# Computed Young's modulus, longitudinal speed of sound, refractive index at 589 nm and minimum optical phonon frequency across crystals that contain gallium

We report the Young's modulus, longitudinal speed of sound, refractive index at 589 nm and minimum optical phonon frequency of 11 crystals that contain gallium, calculated at the PBEsol level with VASP.

| crystal | structure | Young's modulus (GPa) | longitudinal speed of sound (km/s) | refractive index at 589 nm | min. optical phonon at Γ (cm⁻¹) |
|---|---|---|---|---|---|
| Li2AlGaSe4 | I-4 | 44.28 | 4.0 | 2.7 | 69.26 |
| Ga2TeS2 | I4_1md | 48.19 | 3.5 | 3.3 | 46.40 |
| AlGaAg2Se4 | I-4 | 50.02 | 4.0 | 3.5 | 26.06 |
| Ga2S3 | Cc | 61.56 | 4.3 | 2.9 | 67.97 |
| GaCuSe2 | I-42d | 80.51 | 4.5 | 3.2 | 63.86 |
| GaInCu2S4 | I-42m | 82.98 | 5.1 | 3.0 | 69.20 |
| Li2GaRh | F-43m | 102.67 | 4.9 | 1.8 | 183.91 |
| GaAs | wurtzite | 106.56 | 4.9 | 4.4 | 56.87 |
| Sc3GaN4 | P-43m | 124.48 | 7.3 | 2.9 | 201.58 |
| Ga2Mo3 | P4/mbm | 259.72 | 6.1 | 4.0 | 52.33 |
| LaGaO3 | cubic perovskite | 275.85 | 6.8 | 2.4 | 64.18 |

Among these crystals, GaAs has the highest refractive index at 589 nm (4.4) and Li2GaRh the lowest (1.8). As a general tendency, the refractive index at 589 nm is lower in crystals whose minimum optical phonon frequency is higher.

Sc3GaN4 and LaGaO3 go against this trend: Sc3GaN4 has the higher minimum optical phonon frequency of the two (201.58 cm⁻¹ against 64.18 cm⁻¹), yet its refractive index at 589 nm is higher (2.9 against 2.4). GaAs and Ga2TeS2 do not follow the tendency either, since GaAs has the higher minimum optical phonon frequency (56.87 cm⁻¹ vs. 46.40 cm⁻¹) while its refractive index at 589 nm is higher than that of Ga2TeS2 (4.4 vs. 3.3).